# Crystals that contain zinc: Poisson's ratio, band gap and Young's modulus

Below are 14 crystals that contain zinc. The Poisson's ratio, band gap and Young's modulus shown for them are PBEsol results from VASP.

```
crystal        structure  Poisson's ratio  band gap (eV)  Young's modulus (GPa)
CsZn4Sb2As        P4/mmm           0.3116           0.00                  34.56
ZnCdHgSe3           P3m1           0.3565           0.00                  46.88
Zn3HgTe2S2          P3m1           0.3415           0.00                  51.92
Zn3CdSe3S            R3m           0.3283           1.09                  66.20
Zn3HgSe2S2          Pmm2           0.3320           0.65                  67.82
CaZn3O4             Amm2           0.3962           1.19                  68.53
ZnSn3S4            Pm-3m           0.3087           0.00                  74.49
SrZnNF            P4/nmm           0.3489           1.35                  78.18
Zn2SO              P-4m2           0.3481           0.49                  94.19
K2MgZnF6           Fm-3m           0.2742           5.52                 104.65
VZn3          Cu3Au type           0.2652           0.00                 189.86
Sc2ZnO4           spinel           0.2970           2.96                 197.09
MgZnAl2Ga2O8        Imm2           0.2935           3.49                 234.54
Mg2ZnO3           P2_1/m           0.2501           3.01                 253.38
```

Mg2ZnO3 has the highest Young's modulus here, 253.38 GPa. CsZn4Sb2As has the lowest, 34.56 GPa. Put the Young's modulus next to the band gap. Where the Young's modulus is higher, the band gap is mostly larger as well. Compare VZn3 with Zn3CdSe3S. The Young's modulus is 189.86 GPa for VZn3 and 66.20 GPa for Zn3CdSe3S. The band gap is 0.00 eV for VZn3 and 1.09 eV for Zn3CdSe3S. So here the trend breaks, since the band gap of VZn3 is smaller.